## A table of maximum zone-centre phonon frequency without LO shift and elastic constant C11 for crystals of space group P3m1 that contain sulfur

The table lists the maximum zone-centre phonon frequency without LO shift and elastic constant C11 of 6 crystals of space group P3m1 that contain sulfur, all calculated with rev-vdW-DF2 in CP2K.

| crystal | max. phonon at Γ, no LO shift (cm⁻¹) | C11 (GPa) |
|---|---|---|
| Zr2Se3S | 309 | 120.55 |
| Ti2Se3S | 349 | 128.68 |
| PtSnS4 | 342 | 153.31 |
| TaPtSnS6 | 361 | 159.21 |
| MoSeS | 370 | 159.65 |
| NbMoSe3S | 376 | 165.52 |

The highest elastic constant C11 belongs to NbMoSe3S (165.52 GPa) and the lowest to Zr2Se3S (120.55 GPa). The elastic constant C11 and the maximum zone-centre phonon frequency without LO shift largely go together: a higher elastic constant C11 usually comes with a higher maximum zone-centre phonon frequency without LO shift. One exception is PtSnS4, which has a higher elastic constant C11 than Ti2Se3S (153.31 GPa against 128.68 GPa) but a lower maximum zone-centre phonon frequency without LO shift (342 cm⁻¹ against 349 cm⁻¹).